**Calculated band gap and electron affinity for films that contain germanium**

For 14 films that contain germanium the band gap and electron affinity were computed with LAK, using VASP 6.6.1, and the results are listed below. All structures used here come from an earlier relaxation with PBEsol.

| crystal | crystal structure | film | band gap (eV) | electron affinity (eV) |
|---|---|---|---|---|
| Ge2Sb2Te5(100) | P-1 | 10.2 Å | 0.2 | 4.18 |
| Ge3Sn3Se4O8(001) | – | 8 Å, Se at the surface | 0.5 | 5.09 |
| Ge4Cl(0001) | – | 13 Å, H-capped, Cl at the surface | 0.8 | 5.39 |
| Ge4H(0001) | – | 13 Å, H-capped, H at the surface | 0.8 | 3.68 |
| Ge3Se2O4(101) | – | 7 Å, Se at the surface | 1.1 | 4.38 |
| SiGe(110) | zinc blende | 21.5 Å, H-capped | 1.3 | 3.35 |
| SiGe3(11-20) | P3m1 | 11.9 Å, H-capped | 1.4 | 3.17 |
| GeSnO4(010) | Cmmm | 13.1 Å | 1.6 | 6.20 |
| SiGe5(100) | Imm2 | 8.0 Å, H-capped | 1.7 | 2.98 |
| InAgGe2O6(11-20) | R-3 | 10.4 Å | 1.7 | 5.46 |
| ZnGeN2(010) | Pna2_1 | 6.4 Å | 2.1 | 4.14 |
| GeO2(001) | P4_12_12 | 9.0 Å | 2.5 | 5.90 |
| MgZnGe3O8(100) | – | 10 Å, Zn at the surface | 3.9 | 3.24 |
| SiGeO4(100) | P2_1 | 4.4 Å | 5.1 | 3.70 |

Comparing the band gap with the electron affinity across the table, no obvious trend shows up.